The maximum atomic spin moment and maximum gap near the Fermi level shown for these 16 point defects in crystals that contain silicon are calculated values, obtained with WC in SIESTA 5.4.2. All geometries had first been relaxed with r2SCAN, a different method from the one used here.

| crystal | crystal structure | defect | max. spin moment of an atom (μB) | max. gap near the Fermi level (eV) |
|---|---|---|---|---|
| Cs2SiF6 | Fm-3m | F vacancy, cell of 35 atoms | 0.53 | 4.82 |
| Si2GeO6 | C2 | Bi-doped, cell of 36 atoms | 0.33 | 3.60 |
| K6Si2O7 | P2_1/c | H interstitial, cell of 31 atoms | 0.44 | 2.96 |
| Hf2SiSnO8 | I-4m2 | Sn vacancy, cell of 47 atoms | 0.70 | 2.40 |
| MgCdSiSnO6 | R3 | Mg vacancy, cell of 69 atoms | 0.11 | 2.36 |
| MgSiO3 | C2/c | 25% Sb | 0.27 | 2.35 |
| In2Si2O7 | C2/m | Hg-doped, cell of 33 atoms | 0.16 | 2.31 |
| Zr3SiO8 | Cmmm | Zr vacancy (site 1 of 2), cell of 23 atoms | 0.84 | 1.92 |
| Cd2SiGeO6 | R3 | Ga-doped, cell of 40 atoms | 0.08 | 1.85 |
| Si3SnO8 | Immm | Bi-doped, cell of 48 atoms | 0.22 | 1.66 |
| MgCu2SiS4 | Pmn2_1 | Sb-doped, cell of 32 atoms | 0.18 | 1.24 |
| Hf3Si3N8 | C2 | N vacancy (site 4 of 4), cell of 27 atoms | 0.39 | 1.24 |
| SiC | wurtzite | V-doped, cell of 36 atoms | 0.88 | 1.19 |
| CaFe2Si4O12 | C2 | F-doped, cell of 38 atoms | 4.02 | 0.93 |
| SnSiO4 | C222_1 | Si vacancy, cell of 23 atoms | 1.12 | 0.61 |
| Mg2Si | antifluorite | Si vacancy, cell of 47 atoms | 0.00 | 0.38 |

At the top stands the F vacancy in Cs2SiF6, whose maximum gap near the Fermi level of 4.82 eV is the largest in the table. At the other end lies the Si vacancy in Mg2Si, at 0.38 eV. As far as this table goes, maximum atomic spin moment and maximum gap near the Fermi level appear unrelated.